For 6 crystals of space group Fmm2 that contain arsenic, lattice parameter a and minimum direct gap were computed using PBE in GPAW, and the results are collected below. No calculation lies behind the mean atomic mass. It is fixed by the composition in the formula.

```
crystal       a (Å)  minimum direct gap (eV)  mean atomic mass (u)
AlGaIn2As4     8.42                     0.15                 78.25
Al2Ga2Sb3As    8.62                     0.40                 79.20
Ca2Cd2SbAsI2   9.61                     1.46                 94.43
Na3VAs2Cl2     8.43                     0.53                 42.58
Al3GaSb2As2    8.45                     0.53                 68.00
Al2Ga2AsP3     7.90                     1.58                 45.16
```

Broadly, where the lattice parameter a is larger, the mean atomic mass is higher too. Compare Na3VAs2Cl2 with AlGaIn2As4. The lattice parameter a of Na3VAs2Cl2 is 8.43 Å, that of AlGaIn2As4 8.42 Å, and yet the mean atomic mass of Na3VAs2Cl2 (42.58 u) is lower than that of AlGaIn2As4 (78.25 u). The 3 crystals that contain antimony have a mean lattice parameter a of 8.89 Å. The others average 8.25 Å. The lattice parameter a hardly separates Na3VAs2Cl2 (8.43 Å) from Al3GaSb2As2 (8.45 Å), yet the mean atomic mass does: 42.58 u against 68.00 u. Between Al2Ga2AsP3 (7.90 Å) and Ca2Cd2SbAsI2 (9.61 Å) lies the whole spread of lattice parameter a in this table.